Calculated band gaps for crystals of space group P4mm

The table lists the band gaps of 14 crystals of space group P4mm, calculated with PBE+U in SIESTA. All structures used here had first been relaxed with PBE. The column for mean atomic mass follows from the formula of each crystal and does not depend on the calculations.

| crystal | band gap (eV) | mean atomic mass (u) |
|---|---|---|
| Ti2SnPb3O9 | 1.06 | 65 |
| SrTi2SnO6 | 1.65 | 40 |
| Ba2TiSnO6 | 2.11 | 54 |
| BaSrTi2O6 | 2.17 | 42 |
| SrTi2PbO6 | 2.19 | 49 |
| SrCaTi2O6 | 2.20 | 32 |
| Sr2ZrTiO6 | 2.23 | 41 |
| HfTi2Pb3O9 | 2.25 | 69 |
| ZrTiPb2O6 | 2.43 | 65 |
| PbTiO3 | 2.45 | 61 |
| HfTiPb2O6 | 2.48 | 74 |
| Ba2HfTiO6 | 2.68 | 60 |
| Sr2HfTiO6 | 2.86 | 50 |
| Mg2HfTiO6 | 2.95 | 37 |

The largest band gap belongs to Mg2HfTiO6, at 2.95 eV, while Ti2SnPb3O9 has the smallest, at 1.06 eV. In this table, the mean atomic mass and the band gap show no clear relation.